Table of mean nearest-neighbour distance, Poisson's ratio, band gap and elastic constant C11, crystals of three elements

This memo covers 10 crystals of three elements. For each, mean nearest-neighbour distance, Poisson's ratio, band gap and elastic constant C11 were calculated with LDA, using VASP.

```
crystal          structure  mean nearest-neighbour distance (Å)  Poisson's ratio  band gap (eV)  C11 (GPa)
AlTlSe2             I4/mcm                                2.591           0.2888           0.20      58.12
MgHgSe2              P-4m2                                2.568           0.3723           0.55      81.07
Ag3AuS2                R32                                2.319           0.4524           0.92     100.72
SiPbS4               P-4m2                                2.339           0.3111           0.45     121.35
MgNiSb        half-Heusler                                2.580           0.2786           0.00     172.21
MgBe2As2             P-3m1                                2.363           0.2533           0.27     180.76
PtMoSi        half-Heusler                                2.530           0.4822           0.00     220.72
MgSnO3                 R-3                                2.028           0.2848           2.89     311.59
BeGeN2               I-42d                                1.783           0.2186           3.11     331.67
BaVO3     cubic perovskite                                2.093           0.2419           0.00     359.92
```

The trend is negative. Crystals whose mean nearest-neighbour distance is larger usually show a lower elastic constant C11. PtMoSi and Ag3AuS2 do not fit. With 2.530 Å against 2.319 Å, PtMoSi has the larger mean nearest-neighbour distance. Its elastic constant C11, 220.72 GPa, is nonetheless higher than that of Ag3AuS2, 100.72 GPa. The elastic constant C11 ranges from 58.12 GPa for AlTlSe2 to 359.92 GPa for BaVO3.